# The volume per atom, minimum optical phonon frequency and transverse speed of sound of crystals of space group P2/m

Using EAM in LAMMPS, the volume per atom, minimum optical phonon frequency and transverse speed of sound were calculated for 12 crystals of space group P2/m, and these values make up the table below.

| crystal | volume per atom (Å³) | min. optical phonon at Γ (cm⁻¹) | transverse speed of sound (km/s) |
|---|---|---|---|
| TiTa7 | 17.98 | 51.53 | 2.05 |
| Ni2PdPt | 12.83 | 72.73 | 2.05 |
| FeNiPd2 | 13.25 | 76.07 | 2.21 |
| CoPd2Pt | 13.84 | 76.84 | 2.26 |
| FeCo2Pt | 11.86 | 83.29 | 1.94 |
| AlW7 | 16.18 | 84.40 | 2.70 |
| FeCo2Pd | 12.35 | 85.32 | 2.38 |
| FeCoNiPd | 12.25 | 85.74 | 2.34 |
| Co3Ni4Ag | 11.92 | 97.32 | 2.45 |
| TiMo7 | 15.83 | 109.74 | 3.44 |
| FeCo2Ni | 11.15 | 112.70 | 2.60 |
| WMo3 | 15.75 | 144.50 | 3.27 |

Crystals with a higher transverse speed of sound tend to have a higher minimum optical phonon frequency as well, although this is a general tendency and not a strict rule. One exception can be seen when comparing FeNiPd2 with FeCo2Pt. Although FeNiPd2 has the higher transverse speed of sound (2.21 km/s against 1.94 km/s), its minimum optical phonon frequency of 76.07 cm⁻¹ is lower than that of FeCo2Pt, which is 83.29 cm⁻¹. A mean transverse speed of sound of 2.08 km/s is found for the 3 crystals that contain platinum, against 2.60 km/s for all the others. In the series FeCo2Ni 2.60 km/s, FeCo2Pd 2.38 km/s, FeCo2Pt 1.94 km/s, only one element changes as it moves down a group of the periodic table, and the transverse speed of sound falls at each step. Of all the crystals in the table, TiMo7 has the highest transverse speed of sound at 3.44 km/s, while FeCo2Pt has the lowest transverse speed of sound at 1.94 km/s.